Band gap and mean nearest-neighbour distance of crystals that contain strontium

Here are 8 crystals that contain strontium. We calculated their band gap and mean nearest-neighbour distance with PBE, using VASP 6.6.1.

```
crystal     structure  band gap (eV)  mean nearest-neighbour distance (Å)
SrHfTiPbO6        I-4           2.56                               2.1302
Sr2ZrTiO6      P4/mcc           2.53                               2.1316
Sr2ZrTiO6      P4/mbm           1.95                               2.1373
Sr2ZrPbO6      P4/mbm           1.15                               2.2246
SrBiBrO2         Cmcm           3.16                               2.5248
SrZnPdSi2       I-4m2           0.00                               2.6355
SrGa2In2         Imm2           0.00                               2.8902
Sr2AlIn2Pb       P3m1           0.00                               3.1148
```

For the mean nearest-neighbour distance, the two ends are Sr2AlIn2Pb at 3.1148 Å and SrHfTiPbO6 at 2.1302 Å. Now compare the band gap with the mean nearest-neighbour distance. A larger band gap mostly comes with a smaller mean nearest-neighbour distance. Here's an exception. The band gap of SrBiBrO2, 3.16 eV, is larger than the 2.53 eV of Sr2ZrTiO6 (P4/mcc). Even so, the mean nearest-neighbour distance of SrBiBrO2 is larger: 2.5248 Å, where Sr2ZrTiO6 (P4/mcc) has 2.1316 Å.